The table lists volume per atom, minimum optical phonon frequency and maximum zone-centre phonon frequency without LO shift for 11 crystals of space group Pmmn. All values are calculated with MACE-MPA-0 in MACE.

```
crystal  volume per atom (Å³)  min. optical phonon at Γ (cm⁻¹)  max. phonon at Γ, no LO shift (cm⁻¹)
HgTe4S                  31.62                              −31                                205.49
AlAg                    16.75                               82                                254.91
HfNbSi2                 16.65                              −50                                374.09
Hf2SiC                  15.59                               34                                567.12
Nb2O5                   14.72                               40                                930.70
Nb2SiC                  14.02                              −96                                528.00
MgHgO2                  13.15                               48                                546.93
Zr2HfN3                 12.05                               85                                477.72
YAlN2                   11.77                             −315                                598.38
ScBO3                   10.80                              129                               1405.47
TiTaC2                  10.66                              122                                678.83
```

Of all entries, HgTe4S has the largest volume per atom and TiTaC2 the smallest volume per atom, with 31.62 Å³ and 10.66 Å³. On the whole, the higher the maximum zone-centre phonon frequency without LO shift, the smaller the volume per atom. For Hf2SiC the maximum zone-centre phonon frequency without LO shift is higher than for Zr2HfN3 (567.12 cm⁻¹, 477.72 cm⁻¹), but the volume per atom is larger (15.59 Å³, 12.05 Å³). Nb2O5 and MgHgO2 are a further exception: Nb2O5 has the higher maximum zone-centre phonon frequency without LO shift (930.70 cm⁻¹ against 546.93 cm⁻¹), yet its volume per atom is larger (14.72 Å³ against 13.15 Å³).

Negative values below are imaginary phonon frequencies and indicate that this form of the structure is not stable.